## Films with (11-20) faces and their calculated mean nearest-neighbour distance, ionisation energy and electron affinity

CP2K calculations at the LDA level were carried out for 14 films with (11-20) faces, and the resulting mean nearest-neighbour distance, ionisation energy and electron affinity are tabulated below.

| crystal | crystal structure | film | mean nearest-neighbour distance (Å) | ionisation energy (eV) | electron affinity (eV) |
|---|---|---|---|---|---|
| KScO2(11-20) | R-3m | 6.4 Å | 2.14 | 4.3 | 1.368 |
| Sc2Al5Ga3N10(11-20) | – | 8 Å, Sc at the surface | 1.87 | 4.5 | 2.216 |
| Al2PN(11-20) | P3m1 | 3.5 Å | 1.89 | 5.9 | 3.219 |
| ZnCdTe2(11-20) | P3m1 | 8.8 Å | 2.62 | 5.5 | 3.565 |
| AlInAs2(11-20) | P3m1 | 4.1 Å | 2.43 | 5.6 | 3.757 |
| Pb2SeS(11-20) | R3m | 8.4 Å | 2.72 | 4.8 | 3.787 |
| AlGaSbP(11-20) | R3m | 4.1 Å | 2.36 | 5.6 | 3.890 |
| HgZnTe2(11-20) | R3m | 6.7 Å | 2.63 | 5.2 | 3.953 |
| In2AsP(11-20) | P3m1 | 8.4 Å | 2.53 | 5.4 | 4.101 |
| AlGaSbAs(11-20) | R3m | 8.3 Å | 2.47 | 5.0 | 4.200 |
| Al3InBAs5(11-20) | R3m | 7.9 Å | 2.32 | 5.2 | 4.242 |
| Si3Ge2C(11-20) | P3m1 | 3.6 Å | 2.05 | 5.0 | 4.431 |
| GaInSb2(11-20) | P3m1 | 6.7 Å | 2.66 | 5.0 | 4.596 |
| AgBr(11-20) | wurtzite | 13.1 Å | 2.60 | 6.3 | 4.967 |

The highest ionisation energy in the table is found for AgBr(11-20) (6.3 eV), the lowest for KScO2(11-20) (4.3 eV). The values in the table give no indication of a clear link between the electron affinity and the ionisation energy.